Crystals of space group Pbam and their formation energy, maximum atomic spin moment and volume per atom

In this section I turn to 15 crystals of space group Pbam. Their formation energy, maximum atomic spin moment and volume per atom, as listed below, come from calculations with PBE that I carried out in VASP 6.6.1.

| crystal | formation energy (eV/atom) | max. spin moment of an atom (μB) | volume per atom (Å³) |
|---|---|---|---|
| Na2MnCl4 | -1.525 | 4.46 | 23.2 |
| Sr2Mn2Pb | 0.240 | 3.67 | 28.7 |
| Mn2Pd3Si2 | -0.344 | 3.67 | 14.8 |
| Mn2Os5Si4 | -0.062 | 3.30 | 13.9 |
| La2Cr2In | 0.127 | 2.67 | 25.2 |
| Li2Mn3B2 | -0.086 | 2.10 | 10.1 |
| Sc5In4Fe2 | -0.334 | 1.52 | 20.2 |
| Ba2Ca3Co2Sb6 | -0.579 | 1.11 | 31.2 |
| Ca5Mg4Co2 | 0.086 | 1.00 | 26.6 |
| Y5Al2Co2 | -0.337 | 0.38 | 22.8 |
| Sc2Ni5B4 | -0.356 | 0.00 | 10.3 |
| Li2Ni3C2 | 0.180 | 0.00 | 8.9 |
| Sc2Cr5C4 | -0.018 | 0.00 | 9.9 |
| ScNiB4 | -0.564 | 0.00 | 8.8 |
| Sc2Ni2PtSi2 | -0.886 | 0.00 | 14.8 |

The maximum atomic spin moment gives little indication of the formation energy here. The two do not appear to be related in any clear way. Of the crystals in the table, Sr2Mn2Pb has the highest formation energy, 0.240 eV/atom, and Na2MnCl4 the lowest, -1.525 eV/atom.